### Calculated work function, density of states near the Fermi level and surface energy of films with (001) faces

In the table, 14 films with (001) faces are listed together with their work function, density of states near the Fermi level and surface energy, obtained from r2SCAN calculations performed in VASP 6.6.1.

```
crystal        crystal structure    film  work function (eV)  DOS within 0.2 eV of the Fermi level (states/eV per atom)  surface energy (J/m²)
InAu3Sb2(001)             I4/mmm   8.6 Å                 4.6                                                       0.37                  0.252
TiC(001)               rock salt  12.9 Å                 4.6                                                       0.12                  1.783
ThPd(001)                   Pnma  14.5 Å                 3.0                                                       0.89                  1.438
Zr(001)                      fcc   4.5 Å                 4.0                                                       1.35                  1.350
AlMoB(001)                  Cmcm   4.6 Å                 4.3                                                       0.61                  2.903
NiB(001)                    Cmcm   8.9 Å                 5.2                                                       0.27                  2.675
Ba2MoO4(001)              I4/mmm   6.7 Å                 1.5                                                       0.54                  0.506
ZrTi4N5(001)                Immm  22.8 Å                 2.9                                                       0.44                  2.859
ZrTiSi4(001)                P2/c   8.5 Å                 4.0                                                       0.50                  2.034
Al(001)                      fcc  12.0 Å                 4.3                                                       0.39                  1.069
HfN(001)               rock salt   9.0 Å                 2.2                                                       0.44                  1.741
Cu(001)                      fcc  14.3 Å                 4.5                                                       0.30                  1.720
Hf2NbC3(001)              I4/mmm  20.4 Å                 3.5                                                       0.21                  1.836
ErP(001)               rock salt   5.6 Å                 4.0                                                       2.05                  0.758
```

No tendency linking the surface energy to the density of states near the Fermi level could be identified from these data. A mean surface energy of 2.225 J/m² is obtained for the 3 crystals that contain titanium, compared with 1.477 J/m² for the others.